**Calculated maximum zone-centre phonon frequency without LO shift and Young's modulus of crystals that contain gallium**

This table holds 8 crystals that contain gallium. The maximum zone-centre phonon frequency without LO shift and Young's modulus shown for each were calculated with MACE-MPA-0 in MACE 0.3.16.

| crystal | structure | max. phonon at Γ, no LO shift (cm⁻¹) | Young's modulus (GPa) |
|---|---|---|---|
| Nb15Ga | Pm-3m | 210.85 | 53.77 |
| SrAlGaTe4 | I222 | 292.44 | 37.59 |
| GaIn4AsP4 | Imm2 | 327.68 | 74.25 |
| GaInP2 | R3m | 341.24 | 87.85 |
| Ga2Cd3O6 | R3m | 548.19 | 56.90 |
| GaFe3C | Pm-3m | 589.96 | 273.09 |
| Ga3BAs3N | Cm | 605.49 | 63.30 |
| AlGaBi2O6 | R3 | 647.29 | 127.73 |

The highest maximum zone-centre phonon frequency without LO shift in the table belongs to AlGaBi2O6 (647.29 cm⁻¹), the lowest to Nb15Ga (210.85 cm⁻¹). As a rule, where the maximum zone-centre phonon frequency without LO shift is higher, the Young's modulus is higher too. Not every pair fits. The Young's modulus of Ga2Cd3O6 is lower than that of GaIn4AsP4 (56.90 GPa against 74.25 GPa), although the maximum zone-centre phonon frequency without LO shift of Ga2Cd3O6 is higher (548.19 cm⁻¹ against 327.68 cm⁻¹).

Keep in mind that these calculations say nothing about whether each crystal can actually be made. Some are known only on paper.